Below are the band gap and density of 6 crystals of space group R3m that contain sulfur. The values come from AM05 calculations done in SIESTA, not from measurement. The mean atomic mass is listed for reference and follows from the formula, not from any calculation.

<table>
<tr><th>crystal</th><th>band gap (eV)</th><th>mean atomic mass (u)</th><th>density (g/cm³)</th></tr>
<tr><td>MgCdS2</td><td>2.02</td><td>50.21</td><td>3.43</td></tr>
<tr><td>Mg3Zn4Se5S2</td><td>1.68</td><td>56.67</td><td>3.97</td></tr>
<tr><td>Mg3Cd4Se5S2</td><td>1.08</td><td>70.11</td><td>4.32</td></tr>
<tr><td>Cd2SeS</td><td>0.80</td><td>83.96</td><td>5.14</td></tr>
<tr><td>HgS</td><td>0.00</td><td>116.33</td><td>7.42</td></tr>
<tr><td>Mg3Hg4Se5S2</td><td>0.00</td><td>95.30</td><td>5.77</td></tr>
</table>

In most cases, the crystal with the larger band gap has the lower mean atomic mass. Down one group (Mg3Zn4Se5S2 1.68 eV, Mg3Cd4Se5S2 1.08 eV, Mg3Hg4Se5S2 0.00 eV), the band gap decreases without exception. Splitting the table helps here: 3 crystals contain cadmium, with a mean band gap of 1.30 eV, while the other crystals average 0.56 eV.

These results say nothing about whether every crystal listed can actually be made. Some of them exist only on paper.